The following table gives the calculated density, volume per atom and band gap of 16 crystals of three elements. The calculations were carried out with PBE+D3(BJ)-ATM in the unnamed plane-wave code.

```
crystal,structure,density (g/cm³),volume per atom (Å³),band gap (eV)
NaLiS2,P3m1,2.10,18.60,1.1
GaPO4,I-4,3.08,14.80,4.7
MgZnO2,P-4m2,4.21,11.99,2.0
NaNbO3,R-3,4.23,12.88,4.1
TiSiO4,P2_1/c,4.24,9.14,1.5
ZrSiO4,P2_1/c,5.00,10.15,2.6
ZrSiO4,P4/mmm,5.29,9.60,0.0
ZrTiO4,P4/mmm,5.53,10.15,1.4
SiGeO4,P2_1/c,5.61,8.12,2.1
ZrPtS4,P2/m,5.74,19.98,0.6
ZrNbO4,P4/mmm,6.46,10.63,0.0
TiWO4,P-42_1m,7.47,10.96,0.0
TiWO4,Cmmm,7.51,10.90,0.0
Pt2SnTe6,P-3m1,8.97,26.22,0.0
W2Te3Se,P3m1,9.82,23.37,0.7
Cu6PtIr3,P-6m2,14.66,13.06,0.0
```

- As a rule, though not without exceptions, the crystals with the higher densities are those with the smaller band gaps.
- Comparison of ZrSiO4 (P2_1/c) with NaLiS2 shows a departure from this pattern. The density of ZrSiO4 (P2_1/c) is higher (5.00 g/cm³ compared with 2.10 g/cm³), whereas its band gap is larger (2.6 eV compared with 1.1 eV).
- Although MgZnO2 and NaNbO3 hardly differ in the density, at 4.21 g/cm³ and 4.23 g/cm³, a clear difference is seen in the band gap, at 2.0 eV and 4.1 eV.
- When the 3 crystals that contain platinum are taken separately, their band gaps average 0.2 eV. The other crystals average 1.6 eV.